# Values of density and volume per atom in crystals that contain germanium

We computed the density and volume per atom of 12 crystals that contain germanium at the PET-OMAD-S level in UPET, and the table gathers the values. We include the mean atomic mass for reference. It is obtained from the formula, not computed.

| crystal | structure | density (g/cm³) | mean atomic mass (u) | volume per atom (Å³) |
|---|---|---|---|---|
| Li8GeO6 | P6_3cm | 2.7 | 14.9 | 9.3 |
| Si2GeC3 | C2/m | 3.9 | 27.5 | 11.6 |
| Al4GeC2 | R3m | 3.4 | 29.2 | 14.2 |
| Si2Ge | C2/m | 3.4 | 42.9 | 20.8 |
| Si5Ge7 | P3m1 | 4.2 | 54.1 | 21.5 |
| V6CdGe | Pm-3 | 7.4 | 61.3 | 13.8 |
| CsGeCl3 | cubic perovskite | 3.7 | 62.4 | 28.3 |
| Si3Ge3Sn2 | Pm | 4.6 | 67.4 | 24.4 |
| CdCu2GeTe4 | I-42m | 6.1 | 102.8 | 28.1 |
| Pd2GePb | Pmn2_1 | 11.2 | 123.2 | 18.2 |
| GeSn2Pb | Pmm2 | 6.5 | 129.3 | 33.2 |
| GePb4TeSe4 | R3m | 8.0 | 134.5 | 27.9 |

On the whole, the density rises with the mean atomic mass. The trend does not hold for Si2Ge and Si2GeC3. Although the mean atomic mass of Si2Ge is higher (42.9 u versus 27.5 u), its density (3.4 g/cm³) is lower than that of Si2GeC3 (3.9 g/cm³). Since density is the mean atomic mass divided by the volume per atom, the more spacious packing of Si2Ge (20.8 Å³, against 11.6 Å³ for Si2GeC3) explains why it is less dense despite its heavier atoms. A second exception is CsGeCl3, which has a higher mean atomic mass than Si5Ge7 (62.4 u against 54.1 u), yet its density is lower than that of Si5Ge7 (3.7 g/cm³ against 4.2 g/cm³). CsGeCl3 has heavier atoms than Si5Ge7, yet it is less dense. The reason is the volume per atom, which is 28.3 Å³ for CsGeCl3 and 21.5 Å³ for Si5Ge7. Of the crystals listed, 3 contain lead. Their density averages 8.6 g/cm³, against 4.4 g/cm³ for the remaining ones.